Calculated formation energy, density and lattice parameter a of crystals of space group P3m1 that contain antimony

The table below lists the formation energy, density and lattice parameter a of 8 crystals of space group P3m1 that contain antimony, calculated at the PBE+D3 level with CP2K. Unlike the other columns, the mean atomic mass was obtained from the formula rather than from the calculations.

```json
[
  {"crystal": "Al4SbAs3", "formation energy (eV/atom)": -0.378, "density (g/cm³)": 3.807, "a (Å)": 4.110, "mean atomic mass (u)": 57},
  {"crystal": "AlBSb2", "formation energy (eV/atom)": 0.309, "density (g/cm³)": 4.886, "a (Å)": 4.028, "mean atomic mass (u)": 70},
  {"crystal": "Al2In4Sb3N3", "formation energy (eV/atom)": 0.155, "density (g/cm³)": 5.564, "a (Å)": 3.974, "mean atomic mass (u)": 77},
  {"crystal": "Al2In4Sb3P3", "formation energy (eV/atom)": -0.198, "density (g/cm³)": 4.663, "a (Å)": 4.338, "mean atomic mass (u)": 81},
  {"crystal": "Ga2SbAs", "formation energy (eV/atom)": -0.226, "density (g/cm³)": 5.252, "a (Å)": 4.206, "mean atomic mass (u)": 84},
  {"crystal": "Ga2InSbAs2", "formation energy (eV/atom)": -0.193, "density (g/cm³)": 5.292, "a (Å)": 4.251, "mean atomic mass (u)": 88},
  {"crystal": "Al2In4Sb3As3", "formation energy (eV/atom)": -0.191, "density (g/cm³)": 5.023, "a (Å)": 4.416, "mean atomic mass (u)": 92},
  {"crystal": "AlGaInSb3", "formation energy (eV/atom)": -0.116, "density (g/cm³)": 5.025, "a (Å)": 4.463, "mean atomic mass (u)": 96}
]
```

The largest lattice parameter a in the table is found for AlGaInSb3, at 4.463 Å, and the smallest for Al2In4Sb3N3, at 3.974 Å. A larger lattice parameter a is mostly found in crystals whose mean atomic mass is also higher. Not all pairs follow the trend. For Al2In4Sb3N3, the mean atomic mass is higher than for Al4SbAs3 (77 u against 57 u), while the lattice parameter a of Al2In4Sb3N3 (3.974 Å) is smaller than that of Al4SbAs3 (4.110 Å). In the series Al2In4Sb3N3 3.974 Å, Al2In4Sb3P3 4.338 Å, Al2In4Sb3As3 4.416 Å, in which a single element is replaced by the next one down its group, the lattice parameter a increases at each step. Averaged over the 5 crystals that contain indium, the lattice parameter a is 4.288 Å, compared with 4.115 Å for the others.